Calculations with PBE, carried out in CP2K, provide the elastic constant C12, formation energy, mean nearest-neighbour distance and effective electron mass of the 10 crystals that contain hafnium listed in the table below.

```json
[
  {"crystal": "HfC (zinc blende)", "C12 (GPa)": 151.03, "formation energy (eV/atom)": -0.425, "mean nearest-neighbour distance (Å)": 2.177, "electron mass (mₑ)": 0.5},
  {"crystal": "MgHfAs2 (I-42d)", "C12 (GPa)": 44.23, "formation energy (eV/atom)": -0.486, "mean nearest-neighbour distance (Å)": 2.616, "electron mass (mₑ)": 0.8},
  {"crystal": "Hf2As2S (P-3m1)", "C12 (GPa)": 25.05, "formation energy (eV/atom)": -0.811, "mean nearest-neighbour distance (Å)": 2.631, "electron mass (mₑ)": 0.3},
  {"crystal": "HfPtSi (half-Heusler)", "C12 (GPa)": 130.64, "formation energy (eV/atom)": -1.080, "mean nearest-neighbour distance (Å)": 2.637, "electron mass (mₑ)": 1.0},
  {"crystal": "HfTiPb2O6 (P4/mmm)", "C12 (GPa)": 112.23, "formation energy (eV/atom)": -2.433, "mean nearest-neighbour distance (Å)": 2.163, "electron mass (mₑ)": 0.3},
  {"crystal": "Mg2HfGeO6 (R3)", "C12 (GPa)": 124.75, "formation energy (eV/atom)": -2.574, "mean nearest-neighbour distance (Å)": 1.984, "electron mass (mₑ)": 0.4},
  {"crystal": "Hf2SiSnO8 (I-4m2)", "C12 (GPa)": 391.90, "formation energy (eV/atom)": -2.684, "mean nearest-neighbour distance (Å)": 1.849, "electron mass (mₑ)": 0.6},
  {"crystal": "Ba2ZrHfO6 (P4/mmm)", "C12 (GPa)": 80.58, "formation energy (eV/atom)": -3.365, "mean nearest-neighbour distance (Å)": 2.276, "electron mass (mₑ)": 0.5},
  {"crystal": "ZrHfO4 (P-4m2)", "C12 (GPa)": 222.84, "formation energy (eV/atom)": -3.487, "mean nearest-neighbour distance (Å)": 2.070, "electron mass (mₑ)": 0.9},
  {"crystal": "HfO2 (P4_2/nmc)", "C12 (GPa)": 229.72, "formation energy (eV/atom)": -3.579, "mean nearest-neighbour distance (Å)": 2.052, "electron mass (mₑ)": 0.8}
]
```

On the whole, the mean nearest-neighbour distance is smaller where the elastic constant C12 is higher. Compared with Ba2ZrHfO6, HfPtSi has the higher elastic constant C12 (130.64 GPa against 80.58 GPa) and nevertheless the larger mean nearest-neighbour distance (2.637 Å against 2.276 Å), contrary to the tendency. The mean elastic constant C12 is 193.67 GPa for the 6 crystals that contain oxygen and 87.74 GPa for those that do not.

Some of the crystals considered here exist only on paper, and calculations of this kind cannot reveal which of them can be made.